## Calculated minimum optical phonon frequency, band gap and lattice parameter a for crystals of space group Imm2 that contain arsenic

The table lists the minimum optical phonon frequency, band gap and lattice parameter a of 10 crystals of space group Imm2 that contain arsenic, calculated with LDA in CP2K.

```
crystal	min. optical phonon at Γ (cm⁻¹)	band gap (eV)	a (Å)
Al2GaB2As5	67.6	0.3	3.69
Al3As2P	96.2	1.4	3.94
Ga3BiAsP	48.3	0.0	4.06
Al3BiAsP	59.0	0.8	4.08
AlIn4AsP4	48.0	0.7	4.10
Ga2InSbAs2	45.5	0.0	4.16
In3AsP2	57.1	0.2	4.18
Al2GaSb2As	65.4	0.6	4.21
Al3Sb2As	67.2	1.1	4.21
In3BiAsP	31.4	0.0	4.36
```

In general, a larger band gap went together with a higher minimum optical phonon frequency, although not in every case. The tendency did not hold for Al3BiAsP compared with Al2GaB2As5: with a larger band gap (0.8 eV against 0.3 eV), Al3BiAsP had a lower minimum optical phonon frequency, 59.0 cm⁻¹ against 67.6 cm⁻¹. Averaged over the 6 crystals that contain aluminium, the band gap was 0.8 eV. The remaining crystals averaged 0.1 eV.